## Computed mean nearest-neighbour distance and density of states near the Fermi level across crystals that contain silicon

Below are 11 crystals that contain silicon with their mean nearest-neighbour distance and density of states near the Fermi level, as calculated in CP2K with LDA.

\begin{tabular}{lrrr}
\hline
crystal & structure & mean nearest-neighbour distance (Å) & DOS within 0.2 eV of the Fermi level (states/eV per atom) \\
\hline
SiC & NiAs type & 2.01 & 0.109 \\
Si2GeSn & P3m1 & 2.43 & 0.187 \\
Si3Pb & R3m & 2.40 & 0.064 \\
Si4GeC3 & P3m1 & 1.93 & 0.223 \\
TiNiSi2Ge2 & C2 & 2.51 & 0.511 \\
MnNi2Si & Heusler & 2.41 & 0.651 \\
Si4GeSn2C & Cm & 2.18 & 0.092 \\
MnCo2Si & Heusler & 2.39 & 0.288 \\
Cr4GaSiC2 & P-6m2 & 2.08 & 0.836 \\
NiSi2 & I4/mcm & 2.38 & 0.291 \\
CaSi2 & R-3m & 2.57 & 0.169 \\
\hline
\end{tabular}

In terms of mean nearest-neighbour distance, Si4GeC3 sits at the low end with 1.93 Å and CaSi2 at the high end with 2.57 Å. There is no clear pattern linking the density of states near the Fermi level to the mean nearest-neighbour distance in this table. For Si3Pb and MnNi2Si the mean nearest-neighbour distance is nearly the same (2.40 Å vs. 2.41 Å), but the density of states near the Fermi level differs noticeably (0.064 states/eV per atom vs. 0.651 states/eV per atom).